# Outward shift of the neighbours and maximum shift of a host atom of point defects in crystals that contain antimony

For each of 8 point defects in crystals that contain antimony, the table gives the outward shift of the neighbours and maximum shift of a host atom as calculated with rev-vdW-DF2 in Quantum ESPRESSO 7.5.

```
crystal      crystal structure                                                       defect  mean outward shift of neighbours (Å)  max. shift of a host atom (Å)
GeBiSb3Te7                P3m1                   Te vacancy (site 3 of 7), cell of 35 atoms                                -0.158                           0.17
AlGe2SbTe5                P3m1  Al-on-Te antisite (next to 3 Al and 3 Ge), cell of 36 atoms                                -0.126                           0.21
ScGe2SbTe5                P3m1                   Ge vacancy (site 2 of 2), cell of 35 atoms                                -0.001                           0.47
GaGe2SbTe5                P3m1                  Te vacancy (next to 6 Ge), cell of 35 atoms                                 0.022                           0.20
GeBiSbTe4                  R3m                          Te-on-Sb antisite, cell of 28 atoms                                 0.037                           0.09
GeSb2S4                    R3m                   Sb vacancy (site 2 of 2), cell of 27 atoms                                 0.078                           0.39
Ge2Sb2Te5                P-3m1                          Sb-on-Ge antisite, cell of 36 atoms                                 0.082                           0.14
GeSb2Te2Se2                R3m                   Te vacancy (3-fold site), cell of 27 atoms                                 0.210                           0.32
```

The maximum shift of a host atom does not follow the outward shift of the neighbours in any clear way here. The largest maximum shift of a host atom belongs to the Ge vacancy in ScGe2SbTe5 and the smallest maximum shift of a host atom to the Te-on-Sb antisite in GeBiSbTe4.